Calculated transverse speed of sound, lattice parameter a and bulk modulus of crystals of space group P-42_1m

This table collects transverse speed of sound, lattice parameter a and bulk modulus for 6 crystals of space group P-42_1m, all obtained from rigid-ion Morse calculations in LAMMPS 22 Jul 2025.

| crystal | transverse speed of sound (km/s) | a (Å) | bulk modulus (GPa) |
|---|---|---|---|
| TiSiO4 | 5.77 | 4.421 | 258.6 |
| SnSiO4 | 4.59 | 4.509 | 249.7 |
| GeSnO4 | 4.58 | 4.588 | 244.0 |
| ZrGeO4 | 4.96 | 4.647 | 265.9 |
| TiSnO4 | 4.69 | 4.665 | 219.6 |
| Ti2Sn3O10 | 4.53 | 4.689 | 215.4 |

The extremes of transverse speed of sound are 5.77 km/s for TiSiO4 and 4.53 km/s for Ti2Sn3O10. As a rule, the transverse speed of sound is higher for the crystals whose bulk modulus is higher. SnSiO4 departs from the tendency relative to TiSnO4: a higher bulk modulus (249.7 GPa against 219.6 GPa) with a lower transverse speed of sound (4.59 km/s against 4.69 km/s).